The following table holds calculated maximum atomic spin moment and gap between filled and empty levels for 8 point defects in crystals that contain calcium. The calculations used PBE and were run in SIESTA.

```
crystal    crystal structure                             defect  max. spin moment of an atom (μB)  gap between filled and empty levels (eV)
Ba2CaMoO6               I4/m       Mo vacancy, cell of 39 atoms                               0.9                                     0.000
BaCaW2O8                 I-4          N-doped, cell of 24 atoms                               0.6                                     0.655
Ca2ZrHfS6                 R3          P-doped, cell of 30 atoms                               0.6                                     0.319
CaCN2                   R-3m  C-on-N antisite, cell of 32 atoms                               0.4                                     0.000
Ca2WMoO8                 I-4          Y-doped, cell of 24 atoms                               0.3                                     0.000
K2CaC2O6                R-3m                             25% Sr                               0.2                                     0.666
CaPtB2O6                 R-3         Sb-doped, cell of 40 atoms                               0.2                                     0.000
CaF2                fluorite        F vacancy, cell of 23 atoms                               0.1                                     0.559
```

Similar gaps between filled and empty levels, 0.655 eV and 0.666 eV, go with clearly different maximum atomic spin moments in N-doped BaCaW2O8 and K2CaC2O6 with 25% Sr: 0.6 μB and 0.2 μB. The table shows no clear relation between gap between filled and empty levels and maximum atomic spin moment.